## Mean nearest-neighbour distance, maximum zone-centre phonon frequency without LO shift and longitudinal speed of sound across crystals that contain oxygen

Here are 14 crystals that contain oxygen, each with its mean nearest-neighbour distance, maximum zone-centre phonon frequency without LO shift and longitudinal speed of sound as calculated with MACE-MPA-0 in MACE.

```
crystal	mean nearest-neighbour distance (Å)	max. phonon at Γ, no LO shift (cm⁻¹)	longitudinal speed of sound (km/s)
Zr2HfSiO8 (Pmmm)	1.99	856.3	7.0
ScPO4 (Cmmm)	1.77	826.2	9.7
Sc2Ga2SiO8 (C2/m)	1.86	814.9	7.7
Sr2HfGeO6 (Fm-3m)	2.11	778.0	6.6
AlRuO3 (cubic perovskite)	1.98	754.7	7.0
Zr2GeSnO8 (Cmm2)	2.01	735.6	7.3
LaLu2AlO6 (Pmn2_1)	1.99	640.7	5.0
HfTi2NbO8 (P2)	1.98	638.8	6.1
Zn3Ga2O6 (R3m)	1.98	614.4	6.2
GaInCu2O4 (C2/m)	1.92	610.7	5.5
AlRuBi2O6 (R-3)	2.04	578.0	4.5
MnZnO2 (P3m1)	2.03	465.4	5.5
CaHfO2 (R3m)	2.12	463.9	3.9
FeRuBi2O6 (R3)	2.11	394.3	4.3
```

The longitudinal speed of sound mostly goes up with the maximum zone-centre phonon frequency without LO shift. Zr2HfSiO8 and Sc2Ga2SiO8 go against this. Zr2HfSiO8 has the higher maximum zone-centre phonon frequency without LO shift (856.3 cm⁻¹ against 814.9 cm⁻¹), yet its longitudinal speed of sound is lower (7.0 km/s against 7.7 km/s). The longitudinal speed of sound is highest for ScPO4 (9.7 km/s) and lowest for CaHfO2 (3.9 km/s). Some of these crystals exist only on paper. Whether the others can all be made is not something these calculations show.